Calculated band gap and lattice parameter a for crystals of space group P-43m that contain oxygen

The table lists band gap and lattice parameter a for 7 crystals of space group P-43m that contain oxygen. All values were calculated with r2SCAN in VASP.

```
crystal  band gap (eV)  a (Å)
Mg3ZnO4            3.4   4.56
Au4SO              1.4   4.98
Zr3SiO8            4.4   5.03
Ca3ZnO4            2.9   5.05
ZrHf3O8            4.9   5.07
Hf3SnO8            4.7   5.08
Zr3HfO8            4.6   5.11
```

Zr3HfO8 has the largest lattice parameter a in the table, 5.11 Å. Mg3ZnO4 has the smallest, 4.56 Å. Mostly, the lattice parameter a is larger in crystals whose band gap is larger. Against the trend, ZrHf3O8 has a larger band gap than Zr3HfO8, 4.9 eV against 4.6 eV, and a lattice parameter a that is smaller, 5.07 Å against 5.11 Å. Averaged over the 3 crystals that contain hafnium, the lattice parameter a comes to 5.09 Å. Over the others it comes to 4.91 Å.